For 15 films that contain zinc, we calculated minimum direct gap and electron affinity with PW91 as implemented in GPAW 26.7.0, and the results are collected below. The structures used here had already been relaxed with PBEsol.

| crystal | crystal structure | film | minimum direct gap (eV) | electron affinity (eV) |
|---|---|---|---|---|
| Zn2Si2Sb2AsP(11-20) | – | 8 Å, P at the surface | 0.7 | 4.599 |
| ZnHgSe2(11-20) | P3m1 | 8.3 Å | 1.3 | 4.378 |
| Zn6Te5Se(100) | C2 | 12.7 Å | 1.7 | 3.539 |
| ZnCd2Te3(11-20) | P3m1 | 6.7 Å | 1.7 | 3.545 |
| ZnCdSe2(11-20) | P3m1 | 8.3 Å | 1.8 | 4.072 |
| Zn2TeSe(11-20) | P3m1 | 6.2 Å | 2.2 | 3.422 |
| MgZn2CdO4(010) | – | 11 Å, Cd at the surface | 0.7 | 4.461 |
| MgZnO2(010) | – | 11 Å, Mg at the surface | 1.7 | 3.520 |
| ZnP2(001) | P4_12_12 | 13.8 Å | 1.8 | 3.568 |
| ZnHgSeS(11-20) | P3m1 | 4.0 Å | 2.3 | 3.609 |
| ZnO(001) | rock salt | 10.7 Å | 2.3 | 4.290 |
| MgZn2SnO4(010) | – | 11 Å, Sn at the surface | 2.4 | 3.279 |
| Zn2SeS(11-20) | R3m | 3.9 Å | 2.6 | 3.322 |
| MgZnNF(11-20) | P-6m2 | 3.5 Å | 2.7 | 2.762 |
| ZnCdHgSe3(11-20) | P3m1 | 8.4 Å | 1.2 | 4.422 |

Taking the 4 crystals that contain cadmium on their own gives a mean minimum direct gap of 1.4 eV, against 2.0 eV for the others. There is a clear tendency in the table for a larger minimum direct gap to come with a smaller electron affinity. Look at ZnO(001) and MgZnO2(010) to see that the rule is not strict: ZnO(001) has a larger minimum direct gap (2.3 eV against 1.7 eV), but a larger electron affinity (4.290 eV against 3.520 eV). Likewise, when we compare ZnHgSeS(11-20) with Zn6Te5Se(100), we see a larger minimum direct gap for ZnHgSeS(11-20) (2.3 eV vs. 1.7 eV) together with a larger electron affinity (3.609 eV vs. 3.539 eV).